## Table of densities for crystals of space group P6/mmm

For 10 crystals of space group P6/mmm, the densities were calculated with PBE, using the unnamed code, and are collected in the following table. Unlike the other columns, the mean atomic mass follows from the formula and not from the calculations.

| crystal | density (g/cm³) | mean atomic mass (u) |
|---|---|---|
| NbRe2 | 15.9 | 155 |
| Rb2Re | 6.4 | 119 |
| AsTe2 | 7.0 | 110 |
| Zr2Mo | 7.8 | 93 |
| Sr3B2 | 3.3 | 57 |
| Ca2Zr2N | 3.0 | 55 |
| CdS3 | 3.5 | 52 |
| SiCl5 | 1.8 | 34 |
| K3H | 0.8 | 30 |
| Al5Cl2 | 2.4 | 29 |

Where the mean atomic mass is higher, the density is mostly higher too. An exception is seen with Rb2Re and Zr2Mo: Rb2Re has the higher mean atomic mass (119 u against 93 u), yet its density (6.4 g/cm³) is lower than that of Zr2Mo (7.8 g/cm³).

The lower density of Rb2Re compared with Zr2Mo is explained by the volume per atom, which is 30.96 Å³ for Rb2Re and 19.69 Å³ for Zr2Mo. Since density is mean atomic mass over volume per atom, this more than makes up for the heavier atoms of Rb2Re. The density ranges from 0.8 g/cm³ for K3H to 15.9 g/cm³ for NbRe2.